### Minimum direct gap, effective electron mass and volume per atom of crystals that contain lead

Here are 17 crystals that contain lead with their minimum direct gap, effective electron mass and volume per atom. The values were calculated with PBEsol, using VASP 6.6.1.

| crystal | minimum direct gap (eV) | electron mass (mₑ) | volume per atom (Å³) |
|---|---|---|---|
| ZrHfSnPbO6 (F-43m) | 2.0 | 0.25 | 13.975 |
| ZrTiPb2O6 (R3m) | 2.7 | 1.19 | 13.320 |
| MgHg2PbS4 (P3m1) | 0.4 | 0.12 | 26.689 |
| SnPbBi2O6 (R-3) | 1.7 | 0.69 | 16.237 |
| Cd4Pb2Se3S3 (P3m1) | 1.1 | 0.28 | 29.396 |
| SiGePbN4 (Pm) | 0.5 | 0.21 | 12.819 |
| Si4PbC5 (Cm) | 1.0 | 0.31 | 11.581 |
| GePbSeS (Pmc2_1) | 0.9 | 0.22 | 23.474 |
| Ti2SiPb3O9 (P4/mmm) | 1.1 | 0.62 | 11.476 |
| Cd4Pb2Te3Se3 (P3m1) | 0.4 | 0.23 | 34.381 |
| Zn4PbSeS4 (R3m) | 1.2 | 0.98 | 22.217 |
| WPbO5 (I4mm) | 0.7 | 0.54 | 20.064 |
| BePbS2 (P3m1) | 0.8 | 0.47 | 21.936 |
| CaSn2PbO6 (Pmm2) | 2.2 | 0.27 | 13.511 |
| Sr3Nb4Pb3S16 (C2/m) | 1.6 | 0.91 | 26.463 |
| HgPb2S3 (P3m1) | 0.4 | 0.12 | 30.764 |
| Li2SnPbI6 (P4/mmm) | 0.5 | 0.09 | 46.520 |

The effective electron mass and the minimum direct gap mostly move together in this table, with a larger effective electron mass usually meaning a larger minimum direct gap. The tendency does not hold for Ti2SiPb3O9 and CaSn2PbO6. Although Ti2SiPb3O9 has a larger effective electron mass (0.62 mₑ against 0.27 mₑ), its minimum direct gap (1.1 eV) is smaller than that of CaSn2PbO6 (2.2 eV). A further case is WPbO5 compared with ZrHfSnPbO6. Its effective electron mass is larger, 0.54 mₑ rather than 0.25 mₑ, while its minimum direct gap is smaller, 0.7 eV rather than 2.0 eV. Averaged over the 6 crystals that contain oxygen, the minimum direct gap is 1.7 eV. For the remaining crystals the mean is 0.8 eV.